Calculated elastic constant C12, density, elastic constant C13 and shear modulus of crystals of three elements

This table holds calculated values of the elastic constant C12, density, elastic constant C13 and shear modulus for 10 crystals of three elements. All calculations used PET-OMat-S and were run in UPET 0.3.1.

```
crystal   structure  C12 (GPa)  density (g/cm³)  C13 (GPa)  shear modulus (GPa)
Ti2Si3C5        R3m         91            3.438      104.5                   86
Si3GeC4        P3m1         95            3.903       48.4                  172
MgCd4Te5      I-4m2         19            5.131       29.2                   13
ScInN2       P4/mmm         66            6.325      119.5                  111
NbAl3Mo4     P4/mmm         48            7.275      112.1                   68
Ti2AlW       P4/mmm        123            7.811       93.5                   71
In2Ni2Cu       P3m1        102            8.333       57.5                   30
Nb2Ru3N5       R-3m        226            9.085      240.5                   67
TaNbMo3         R3m        166           11.184      182.2                   82
TiAgPt2      P4/mmm        162           14.231      148.2                   49
```

The density ranges from 3.438 g/cm³ for Ti2Si3C5 to 14.231 g/cm³ for TiAgPt2. The elastic constant C12 and the density broadly follow each other in this table: where one is higher, the other is mostly higher. Compare Si3GeC4 and NbAl3Mo4: Si3GeC4 has a higher elastic constant C12, 95 GPa against 48 GPa, and still its density of 3.903 g/cm³ is lower than the 7.275 g/cm³ of NbAl3Mo4. The tendency also fails for Ti2Si3C5 and MgCd4Te5. Although the elastic constant C12 of Ti2Si3C5 (91 GPa) is higher than that of MgCd4Te5 (19 GPa), the density of Ti2Si3C5 (3.438 g/cm³) is lower than that of MgCd4Te5 (5.131 g/cm³).